**Mean nearest-neighbour distance and density for a set of crystals that contain antimony**

Below are the mean nearest-neighbour distance and density of 11 crystals that contain antimony. The values come from PW91 calculations done in VASP 6.6.1, not from measurement. No calculation was needed for the mean atomic mass, which is given by the formula.

| crystal | mean nearest-neighbour distance (Å) | density (g/cm³) | mean atomic mass (u) |
|---|---|---|---|
| Sc2PdPtSb2 (P-4m2) | 2.7593 | 8.07 | 105.82 |
| ScPdSb (half-Heusler) | 2.7640 | 6.98 | 91.05 |
| GaAlSb2 (R3m) | 2.6929 | 4.69 | 85.06 |
| SrHfCu2Sb4 (P4mm) | 2.8923 | 7.72 | 110.03 |
| GaSb (zinc blende) | 2.6911 | 5.30 | 95.74 |
| Bi5Sb3 (R3m) | 3.0452 | 8.32 | 176.27 |
| GaInSb2 (P4/mmm) | 3.1482 | 6.78 | 107.02 |
| AlGa3SbAs2P (Pm) | 2.4681 | 4.59 | 67.34 |
| Al2GaSb2As (Imm2) | 2.5608 | 4.39 | 73.69 |
| InSb (wurtzite) | 2.8694 | 5.39 | 118.29 |
| WBiSb (Pmn2_1) | 2.7351 | 11.07 | 171.53 |

In most cases, the crystal with the higher mean atomic mass also has the larger mean nearest-neighbour distance. Compare WBiSb and GaInSb2: WBiSb has a higher mean atomic mass, 171.53 u against 107.02 u, and still its mean nearest-neighbour distance of 2.7351 Å is smaller than the 3.1482 Å of GaInSb2. At the top of the range in mean nearest-neighbour distance sits GaInSb2 with 3.1482 Å, and at the bottom AlGa3SbAs2P with 2.4681 Å.